### Single layers: ionisation energy, band gap and electron affinity

This section reports the ionisation energy, band gap and electron affinity of 9 single layers. The values were computed at the PBEsol level using PySCF 2.15.1. The crystal structures had been relaxed with PBE before these calculations.

| crystal | ionisation energy (eV) | band gap (eV) | electron affinity (eV) |
|---|---|---|---|
| WTe2 | 3.98 | 1.03 | 2.94 |
| WMoTe4 | 4.03 | 1.06 | 2.97 |
| GaTe | 5.27 | 1.31 | 3.96 |
| WMoSe4 | 5.30 | 1.48 | 3.82 |
| WMoS4 | 5.92 | 1.71 | 4.21 |
| CdSnCl4 | 6.91 | 2.93 | 3.98 |
| Al3BN4 | 5.39 | 3.13 | 2.27 |
| AlBN2 | 5.43 | 3.89 | 1.54 |
| AlB3N4 | 5.72 | 4.45 | 1.27 |

A higher ionisation energy usually goes together with a larger band gap in this table. The tendency does not hold for WMoS4 and Al3BN4. Of the two, WMoS4 has the higher ionisation energy, at 5.92 eV compared with 5.39 eV. Its band gap, however, is smaller: 1.71 eV compared with 3.13 eV. With ionisation energies of 5.30 eV and 5.39 eV, WMoSe4 and Al3BN4 are close in ionisation energy. In band gap they are far apart, at 1.48 eV and 3.13 eV.